This page collects the Poisson's ratio, Debye temperature, longitudinal speed of sound and minimum optical phonon frequency of 11 crystals of four elements, as calculated with PET-OMat-S in UPET.

```
crystal       structure  Poisson's ratio  elastic Debye temperature (K)  longitudinal speed of sound (km/s)  min. optical phonon at Γ (cm⁻¹)
NbNiRuSi2         I-4m2           0.3469                          412.3                               6.141                              100
Ge6Te3Se2S         C2/m           0.2416                          268.4                               4.042                             −110
Mn6Cd2CN         P4/mmm           0.3376                          297.6                               4.211                              100
Al4CoRh2Ru         P4mm           0.2578                          530.5                               6.613                               96
TiNb3Al2Cu6       P-3m1           0.3980                          291.9                               5.128                               61
Ba2Zr2Ge3O12        R-3           0.3209                          384.7                               5.250                               70
ZrNb2Mo3N6         P3m1           0.3859                          426.3                               6.514                               80
Ba3Sr3V2N6          P-6           0.2558                          228.8                               3.433                               66
InSiCN             P3m1           0.2231                          621.2                               7.401                              167
MnZnAlCu           P4mm           0.2911                          410.6                               5.380                               58
ZnHgTeSe           Pmm2           0.3158                          176.7                               3.176                               30
```

On the whole, crystals with a higher minimum optical phonon frequency also have a higher Debye temperature, though the trend is not strict. This does not hold for Mn6Cd2CN and ZrNb2Mo3N6. The minimum optical phonon frequency of Mn6Cd2CN is higher (100 cm⁻¹ against 80 cm⁻¹), but its Debye temperature of 297.6 K is lower than the 426.3 K of ZrNb2Mo3N6. A negative entry in this phonon table marks an imaginary frequency, and a structure with one is not stable in the form given.